Maximum zone-centre phonon frequency without LO shift and elastic constant C11 of crystals of three elements

For 14 crystals of three elements, the maximum zone-centre phonon frequency without LO shift and elastic constant C11 below were computed with PBEsol using the unnamed code.

```
crystal     structure  max. phonon at Γ, no LO shift (cm⁻¹)  C11 (GPa)
Nb5C2N3         P-6m2                                 679.2        556
NbCo6W          P-6m2                                 311.9        492
HfNF     half-Heusler                                 539.6        466
TiAl2W         P4/mmm                                 313.7        328
Pt4SiGe        P4/mmm                                 391.8        293
SrAgO2         P4/mmm                                 564.2        282
YMnC           P4/nmm                                 564.5        230
Y3AlO           Pm-3m                                 430.8        170
Mg2PtSn      P6_3/mmc                                 302.7        163
In4PN3          P-43m                                 488.3        145
Lu3Sb2S         P-3m1                                 253.1        129
ZrTiGe            R3m                                 284.6        120
ZnGaAu   half-Heusler                                 157.2        104
RbTlTe2      P6_3/mmc                                 119.3         31
```

The highest elastic constant C11 belongs to Nb5C2N3 (556 GPa), the lowest to RbTlTe2 (31 GPa). In most pairs of crystals, the one with the higher elastic constant C11 also has the higher maximum zone-centre phonon frequency without LO shift.

NbCo6W goes against this: its elastic constant C11 is higher than that of YMnC (492 GPa against 230 GPa), yet its maximum zone-centre phonon frequency without LO shift is lower (311.9 cm⁻¹ against 564.5 cm⁻¹). For the 3 crystals that contain nitrogen, the elastic constant C11 averages 389 GPa. For the others it averages 213 GPa.